Table of static permittivity, band gap, transverse speed of sound and bulk modulus: crystals of space group P-43m

This entry records static permittivity, band gap, transverse speed of sound and bulk modulus for 17 crystals of space group P-43m. None of the values are measured: each comes from a PBEsol calculation in VASP.

| crystal | static relative permittivity | band gap (eV) | transverse speed of sound (km/s) | bulk modulus (GPa) |
|---|---|---|---|---|
| Na3CaYSe4 | 7.6 | 2.5 | 1.7 | 36 |
| Na5Li3Te4 | 8.6 | 2.3 | 1.8 | 22 |
| K7NaSe4 | 7.4 | 2.0 | 1.8 | 18 |
| K5Na3S4 | 7.5 | 2.3 | 2.1 | 23 |
| MgZn3Se4 | 9.5 | 1.5 | 2.2 | 61 |
| Na7LiSe4 | 8.2 | 2.1 | 2.3 | 26 |
| Zn3CdS4 | 9.3 | 1.7 | 2.5 | 74 |
| MgZn3S4 | 8.5 | 2.3 | 2.8 | 72 |
| MgBe3Se4 | 8.2 | 2.6 | 2.9 | 69 |
| Be3HgS4 | 9.8 | 2.3 | 3.0 | 86 |
| Na7LiS4 | 8.0 | 2.5 | 3.0 | 31 |
| ZnBe3Se4 | 8.4 | 2.6 | 3.1 | 76 |
| Nb4Co4SiGe3 | 33.5 | 1.0 | 3.7 | 201 |
| Be4Se3S | 7.7 | 2.4 | 3.8 | 83 |
| Mg4HfN4 | 10.7 | 2.4 | 4.0 | 137 |
| ScAl3N4 | 10.0 | 3.2 | 4.9 | 184 |
| TiSi3C4 | 15.5 | 1.8 | 5.7 | 204 |

Static permittivity runs from 7.4 for K7NaSe4 up to 33.5 for Nb4Co4SiGe3. Static permittivity and bulk modulus broadly go together here: a higher static permittivity usually comes with a higher bulk modulus. It does not hold for Na5Li3Te4 against Be4Se3S: static permittivity 8.6 against 7.7, but bulk modulus 22 GPa against 83 GPa, so the bulk modulus of Na5Li3Te4 is lower.